## Crystals that contain phosphorus: bulk moduli

This table holds bulk moduli of 14 crystals that contain phosphorus. None of it is measured. I calculated everything with PET-OMat-S in UPET. I took the mean atomic mass from the formula, not from the calculations.

```
crystal,bulk modulus (GPa),mean atomic mass (u)
Na3AsP2H18 (P-3m1),17,9.3
Al3AsPN (P3m1),87,33.5
Ga6As3P2N (P31m),74,59.9
Mg4PbAs2P2 (P4/mmm),38,57.4
Sr2ZnP2 (Ibam),48,60.5
B6As2PN3 (P31m),187,24.0
CaBe2AsP (C2/m),74,32.8
Ga6P5N (P31m),84,48.9
NiReP (P-62m),256,92.0
Ga3AsP2 (Imm2),70,57.7
Mn2CoNiP2 (P2_1/m),175,48.2
Al4GaInB2P8 (Pm),89,35.1
In5AsP3N (P1),62,75.6
InBAsP (Pmn2_1),82,57.9
```

The bulk modulus and the mean atomic mass show no clear connection here. The bulk modulus is highest for NiReP, with 256 GPa, and lowest for Na3AsP2H18, with 17 GPa.